# The minimum direct gap and effective electron mass of crystals that contain carbon compared

For this exercise we take 10 crystals that contain carbon and tabulate their minimum direct gap and effective electron mass, values that were calculated with PBE using VASP 6.6.1. Before these calculations, the structures were relaxed with PBEsol, a different method. The mean atomic mass is simply obtained from the formula of each crystal, not from the calculations.

| crystal | structure | mean atomic mass (u) | minimum direct gap (eV) | electron mass (mₑ) |
|---|---|---|---|---|
| Sn3CO8 | R3m | 41.3 | 0.5 | 0.340 |
| SiPbC2 | P3m1 | 64.8 | 0.7 | 0.150 |
| Si5SnC6 | Cm | 27.6 | 1.2 | 0.303 |
| SnCO4 | C2/m | 32.5 | 1.4 | 0.512 |
| Sn3CO8 | C2 | 41.3 | 1.8 | 0.327 |
| Al2CS | P3m1 | 24.5 | 2.3 | 0.382 |
| SiC5N8 | I-4 | 14.3 | 3.2 | 0.636 |
| Ge3CO8 | C2 | 29.8 | 3.5 | 0.495 |
| KLaC2O6 | Pmn2_1 | 29.8 | 4.0 | 1.905 |
| SiCO4 | P6_3mc | 17.3 | 5.8 | 0.632 |

As a rule, though not without exceptions, a larger minimum direct gap goes together with a larger effective electron mass in this table. One exception is Si5SnC6 compared with Sn3CO8 (R3m). Its minimum direct gap of 1.2 eV exceeds the 0.5 eV of Sn3CO8 (R3m), while its effective electron mass of 0.303 mₑ is smaller than the 0.340 mₑ of Sn3CO8 (R3m). We find another departure from the pattern in Al2CS and SnCO4. With 2.3 eV, the minimum direct gap of Al2CS is larger than the 1.4 eV of SnCO4, and yet the effective electron mass of Al2CS, 0.382 mₑ, is smaller than that of SnCO4, 0.512 mₑ. The effective electron mass is largest for KLaC2O6, at 1.905 mₑ, and smallest for SiPbC2, at 0.150 mₑ.